Table of degree of spin polarisation near the Fermi level and net spin moment per atom for crystals that contain nickel

This table collects calculated degree of spin polarisation near the Fermi level and net spin moment per atom for 8 crystals that contain nickel, obtained with SCAN in GPAW 26.7.0. The structures were not relaxed with the method used here but with PBE.

| crystal | degree of spin polarisation (%) | net moment per atom (μB) |
|---|---|---|
| CoNiSi2 (Pmm2) | 29 | 0.121 |
| AlCoNi (P3m1) | 51 | 0.650 |
| FeNi (P4/mmm) | 55 | 1.763 |
| Al3CoNiIr (P3m1) | 44 | 0.257 |
| FeNi (CsCl type) | 78 | 1.910 |
| Ni4N (Pm-3m) | 49 | 0.389 |
| MnCo4Ni3 (P-4m2) | 53 | 1.592 |
| Co4Ni3Mo (P-4m2) | 21 | 0.836 |

- The values of degree of spin polarisation near the Fermi level span from 78 % for FeNi (CsCl type) down to 21 % for Co4Ni3Mo.
- As a tendency, the degree of spin polarisation near the Fermi level increases with the net spin moment per atom.
- The tendency does not hold for Co4Ni3Mo and Al3CoNiIr. Although Co4Ni3Mo has a larger net spin moment per atom, 0.836 μB against 0.257 μB, its degree of spin polarisation near the Fermi level of 21 % is lower than the 44 % of Al3CoNiIr.
- For the 5 crystals that contain cobalt, the mean degree of spin polarisation near the Fermi level is 40 %, against 61 % for the rest.